Calculated maximum shift of a host atom and outward shift of the neighbours for point defects in crystals that contain bromine

For 8 point defects in crystals that contain bromine, the table reports the maximum shift of a host atom and outward shift of the neighbours. These are calculated values: the unnamed code was used with r2SCAN throughout.

| crystal | crystal structure | defect | max. shift of a host atom (Å) | mean outward shift of neighbours (Å) |
|---|---|---|---|---|
| Li6BrClO2 | P4/mmm | Cl-on-Br antisite, cell of 40 atoms | 0.0 | 0.0 |
| Li5BrCl4 | I4/mmm | Br-on-Cl antisite (site 1 of 2), cell of 50 atoms | 0.1 | 0.1 |
| CuAgBr2 | P-4m2 | Ag vacancy, cell of 31 atoms | 0.2 | -0.1 |
| Cs2InAgBr3Cl3 | Fmm2 | Cl vacancy (4-fold site), cell of 29 atoms | 0.2 | 0.2 |
| Cs2SnI5Br | I4mm | I-on-Sn antisite, cell of 36 atoms | 0.2 | 0.2 |
| Ca2CuBr2O2 | – | Ca vacancy, sheet, cell of 27 atoms | 0.2 | 0.2 |
| Na2BrF | R-3m | Na vacancy, cell of 51 atoms | 0.3 | 0.3 |
| K2AuBr4 | P4/mmm | Br-on-Au antisite, cell of 28 atoms | 0.7 | 0.7 |

In most cases, a crystal whose maximum shift of a host atom is larger also has an outward shift of the neighbours that is larger, although there are exceptions. Compare the Ag vacancy in CuAgBr2 with the Br-on-Cl antisite in Li5BrCl4. Although the Ag vacancy in CuAgBr2 has the larger maximum shift of a host atom (0.2 Å, against 0.1 Å for the Br-on-Cl antisite in Li5BrCl4), its outward shift of the neighbours of -0.1 Å is smaller than the 0.1 Å of the Br-on-Cl antisite in Li5BrCl4. For the 3 crystals in the table that contain chlorine, the maximum shift of a host atom averages 0.1 Å, while the remaining crystals average 0.3 Å.